These are my r2SCAN+rVV10 results from VASP 6.6.1 for 7 films that contain arsenic, listing the minimum direct gap, electron affinity and ionisation energy of each. For the structures I used PBEsol relaxations done in advance, with a different method from the one used here.

| crystal | crystal structure | film | minimum direct gap (eV) | electron affinity (eV) | ionisation energy (eV) |
|---|---|---|---|---|---|
| Cd2As2O7(110) | C2/m | 5.5 Å | 2.786 | 5.20 | 7.8 |
| Al3Ga2AsP4(11-20) | R3m | 7.8 Å | 1.797 | 4.29 | 5.8 |
| Al5As3P2(100) | I-4m2 | 5.9 Å | 0.748 | 5.16 | 5.7 |
| In2SbAs(110) | – | 9 Å, Sb at the surface | 0.934 | 3.79 | 4.7 |
| GaAs(110) | – | 10 Å, As at the surface | 1.434 | 4.21 | 5.2 |
| AlIn2Sb2As(11-20) | P3m1 | 4.4 Å | 1.756 | 3.62 | 5.2 |
| CoAs2(010) | P2_1/c | 5.8 Å | 0.555 | 4.75 | 5.1 |

In general, the ionisation energy and the minimum direct gap go up together here. Where the ionisation energy is higher, the minimum direct gap tends to be larger too. One case that doesn't fit is Al5As3P2(100) compared with GaAs(110). The ionisation energy of Al5As3P2(100) is 5.7 eV and that of GaAs(110) is 5.2 eV, but the minimum direct gap of Al5As3P2(100) (0.748 eV) is smaller than the 1.434 eV of GaAs(110). Al3Ga2AsP4(11-20) and Al5As3P2(100) are a good example that a similar ionisation energy doesn't mean a similar minimum direct gap. The ionisation energy values are 5.8 eV and 5.7 eV, the minimum direct gap values 1.797 eV and 0.748 eV.